## Density, transverse speed of sound and elastic constant C12 of crystals that contain scandium

The values in this table are calculated density, transverse speed of sound and elastic constant C12 for 9 crystals that contain scandium, obtained with MACE-MPA-0 as implemented in MACE 0.3.16.

```
crystal,structure,density (g/cm³),transverse speed of sound (km/s),C12 (GPa)
Mg2Sc6O,Fm-3m,2.922,3.28,63.2
Sc6TiTe2,P-62m,4.528,2.32,41.1
Sc2PI3,P4/mmm,4.561,2.33,24.7
Sc5GaN6,P-3m1,4.690,5.40,109.0
Y2Sc2AlN5,R3m,4.967,4.87,118.6
Sc2InCo,P4/mmm,5.787,2.54,38.8
Sc2Ga4FeGe2,I4/mmm,6.014,2.68,40.8
RbScHf2O6,P4/mmm,6.373,3.35,62.0
ScCo4Si,P-6m2,6.582,3.16,105.3
```

At 118.6 GPa, the elastic constant C12 of Y2Sc2AlN5 is the highest in the table. The lowest is that of Sc2PI3, at 24.7 GPa. A higher transverse speed of sound is, as a rule, accompanied by a higher elastic constant C12. Sc2InCo and Sc6TiTe2 go against this tendency. The transverse speed of sound of Sc2InCo is higher (2.54 km/s against 2.32 km/s), yet its elastic constant C12 is lower: 38.8 GPa against 41.1 GPa.